### Crystals that contain lithium: volume per atom, formation energy and density

The volume per atom, formation energy and density given here for 13 crystals that contain lithium are computed values. They come from MACE-MPA-0 calculations carried out with MACE. The mean atomic mass is not a calculated result. It follows directly from the chemical formula.

```
crystal,volume per atom (Å³),formation energy (eV/atom),density (g/cm³),mean atomic mass (u)
LiAlO2 (P4_12_12),10.93,-2.8708,2.50,16
Na5Li3O4 (P-43m),12.61,-1.4222,2.19,17
LiClO3 (P2_1/m),13.37,-0.8135,2.25,18
CaLiN (Pnma),14.23,-0.6884,2.37,20
CaLiNiP2 (I-4m2),15.30,-0.8471,3.64,34
LiMg2Ag (Heusler),18.56,-0.2124,3.66,41
LiSnP (P4/nmm),22.64,-0.0885,3.83,52
LiMg2In2Ni3 (P-4m2),15.39,-0.2209,6.22,58
LiHf2BiO6 (I-42m),13.28,-2.7732,8.36,67
LiInSe2 (R-3m),21.88,-0.8132,5.31,70
CsRbLi4I6 (C2/m),37.63,-1.4369,3.71,84
LiGa2Pt (Heusler),14.57,-0.6341,9.73,85
LiNiRhBi (F-43m),15.61,-0.1385,10.04,94
```

The density of LiNiRhBi is the highest in this set, at 10.04 g/cm³. At the other end, Na5Li3O4 has a density of 2.19 g/cm³. Sorting by mean atomic mass roughly sorts the crystals by density as well. Where the mean atomic mass is higher, the density is usually higher.

Compare CsRbLi4I6 with LiMg2In2Ni3. The mean atomic mass is 84 u for CsRbLi4I6 and 58 u for LiMg2In2Ni3. The density, however, is 3.71 g/cm³ for CsRbLi4I6 and 6.22 g/cm³ for LiMg2In2Ni3, so that of CsRbLi4I6 is lower. Density is mean atomic mass divided by volume per atom. The atoms of CsRbLi4I6 are heavier on average than those of LiMg2In2Ni3. The volume per atom, however, is 37.63 Å³ compared with 15.39 Å³. This is why CsRbLi4I6 has the lower density. Compare CsRbLi4I6 and LiGa2Pt. Their mean atomic masses are 84 u and 85 u, nearly equal. Their densities are 3.71 g/cm³ and 9.73 g/cm³, clearly different.